## Computed density of states near the Fermi level and work function across films that contain carbon

Below are 13 films that contain carbon with their density of states near the Fermi level and work function, as calculated in VASP with r2SCAN. We relaxed the structures with PBEsol first and then ran the calculations on them.

| crystal | crystal structure | film | DOS within 0.2 eV of the Fermi level (states/eV per atom) | work function (eV) |
|---|---|---|---|---|
| TaNbC2(110) | P4/mmm | 8.9 Å | 0.342 | 3.5 |
| Zr2SnC(11-20) | P6_3/mmc | 6.7 Å | 0.600 | 3.2 |
| Nb2CN(11-20) | P3m1 | 6.5 Å | 0.493 | 3.7 |
| La2C3I(001) | – | 13 Å, I at the surface | 0.261 | 2.8 |
| Ta2NbV2C5(001) | Immm | 7.7 Å | 0.483 | 4.1 |
| TiTa2VC4(010) | C2/m | 7.7 Å | 0.381 | 3.9 |
| TiNbCN(110) | P4/mmm | 6.5 Å | 0.374 | 3.3 |
| Ti2Ta2Nb2C3(001) | C2/m | 14.5 Å | 0.624 | 4.5 |
| Ti4CN3(110) | P4/mmm | 6.3 Å | 0.330 | 3.0 |
| Ti2CN(10-10) | R-3m | 3.5 Å | 0.333 | 3.1 |
| Zr2VCN2(010) | Imm2 | 6.7 Å | 0.221 | 2.9 |
| CuRuBC(010) | Amm2 | 7.0 Å | 0.657 | 4.8 |
| Ta6Nb4C5(11-20) | – | 8 Å, Nb at the surface | 0.557 | 3.3 |

The largest work function in the table belongs to CuRuBC(010) (4.8 eV), the smallest work function to La2C3I(001) (2.8 eV). On the whole, the density of states near the Fermi level and the work function go up together: a higher density of states near the Fermi level tends to come with a larger work function.

The trend breaks for Zr2SnC(11-20) and TiTa2VC4(010). Zr2SnC(11-20) has a density of states near the Fermi level of 0.600 states/eV per atom and TiTa2VC4(010) one of 0.381 states/eV per atom, yet the work function is 3.2 eV for Zr2SnC(11-20) and 3.9 eV for TiTa2VC4(010), so smaller for Zr2SnC(11-20). Ta6Nb4C5(11-20) and Ta2NbV2C5(001) also go against the trend: the density of states near the Fermi level of Ta6Nb4C5(11-20) is higher (0.557 states/eV per atom against 0.483 states/eV per atom), yet its work function is smaller (3.3 eV against 4.1 eV). The 5 crystals that contain nitrogen have a mean work function of 3.2 eV, the others one of 3.8 eV.